**Table of ionisation energy, surface energy, band gap and electron affinity, films with (110) faces**

This memo covers 13 films with (110) faces. For each, ionisation energy, surface energy, band gap and electron affinity were calculated with r2SCAN, using the unnamed code.

```
crystal        crystal structure    film  ionisation energy (eV)  surface energy (J/m²)  band gap (eV)  electron affinity (eV)
GeO2(110)                 rutile   9.4 Å                    8.01                  1.266          2.071                    5.94
SnSeS(110)                  Imma   8.0 Å                    6.05                  0.327          1.001                    5.05
TaCrO4(110)               I4_1md   9.3 Å                    6.78                  1.440          1.781                    5.00
Cd2SeS(110)               P4/mmm  11.0 Å                    5.40                  0.331          0.544                    4.85
Mn2As2O7(110)               C2/m  15.7 Å                    5.56                  0.503          1.371                    4.19
HgZnTe2(110)               I-42d  13.4 Å                    5.25                  0.229          1.212                    4.04
AlWO4(110)                  C2/m   4.8 Å                    5.14                  1.484          1.299                    3.84
NbBiO4(110)               Cmc2_1   3.8 Å                    7.21                  0.421          3.469                    3.74
CuBSe2(110)                I-42d   3.7 Å                    5.83                  0.215          2.156                    3.68
ThSiO4(110)             I4_1/amd  10.1 Å                    7.27                  1.255          4.739                    2.53
Rb2Se(110)          antifluorite  23.0 Å                    3.48                  0.244          1.972                    1.51
SrCl2(110)              fluorite  12.2 Å                    6.43                  0.333          5.292                    1.14
LiF(110)               rock salt  15.6 Å                    7.56                  0.935          6.958                    0.61
```

In most cases, a larger electron affinity goes with a smaller band gap. The trend fails for GeO2(110) and HgZnTe2(110). Of the two, GeO2(110) has the larger electron affinity, at 5.94 eV against 4.04 eV. Yet its band gap of 2.071 eV is larger than the 1.212 eV of HgZnTe2(110). The electron affinity ranges from 0.61 eV for LiF(110) to 5.94 eV for GeO2(110).